### Computed density and maximum atomic spin moment across crystals that contain cobalt

For 9 crystals that contain cobalt, I calculated density and maximum atomic spin moment with AM05 in SIESTA 5.4.2, and the table collects them. Mean atomic mass in the table comes from the formula, not from the calculations.

| crystal | structure | mean atomic mass (u) | density (g/cm³) | max. spin moment of an atom (μB) |
|---|---|---|---|---|
| Fe4Co3Pd | P4/mmm | 63.3 | 9.1 | 2.8 |
| MnFe4Co3 | P4/mmm | 56.9 | 8.7 | 2.7 |
| CoNiCu | C2 | 60.4 | 9.5 | 1.6 |
| KCoO4 | I4_1/a | 27.0 | 2.7 | 0.9 |
| Ti2CoCu | P4mm | 54.6 | 6.8 | 0.4 |
| CoSi | CsCl type | 43.5 | 6.9 | 0.4 |
| Co3Si2 | P-6m2 | 46.6 | 6.8 | 0.4 |
| Co3Pb2S2 | R-3m | 93.6 | 9.5 | 0.3 |
| Al2CoNi | Heusler | 42.9 | 6.2 | 0.0 |

By and large, the density is higher for crystals whose mean atomic mass is higher. Compare Ti2CoCu with CoSi: Ti2CoCu has the higher mean atomic mass, 54.6 u against 43.5 u, while its density of 6.8 g/cm³ is lower than the 6.9 g/cm³ of CoSi. Density is the mean atomic mass divided by the volume per atom. With mass in u and volume in Å³, multiplying by 1.6605 gives g/cm³.